## Crystals that contain sulfur: calculated densities of states near the Fermi level

The densities of states near the Fermi level in this table belong to 7 crystals that contain sulfur and result from calculations with HSE06 in VASP. The structures come from an earlier relaxation with r2SCAN+rVV10, not with the method used here. The mean atomic mass is not a result of the calculations. It follows directly from the formula.

```
crystal            mean atomic mass (u)  DOS within 0.2 eV of the Fermi level (states/eV per atom)
Al2Ge2S5 (P-3m1)                   39.9                                                      0.022
Ga2Ge2S5 (P-3m1)                   49.4                                                      0.051
BS (NiAs type)                     21.4                                                      0.148
Hf2TaSe4S2 (P3m1)                 102.0                                                      0.211
TiMoTe2S2 (P-6m2)                  77.2                                                      0.299
TaW2Se4S2 (P3m1)                  103.2                                                      0.317
HfMoTe2S2 (P-6m2)                  99.0                                                      0.432
```

You can see a tendency for the mean atomic mass to be higher where the density of states near the Fermi level is higher. BS and Al2Ge2S5 go against the tendency. The density of states near the Fermi level of BS is higher (0.148 states/eV per atom, compared with 0.022 states/eV per atom), and still its mean atomic mass is lower: 21.4 u compared with 39.9 u. These calculations do not tell us whether all of these crystals can be made. Some of them exist only on paper.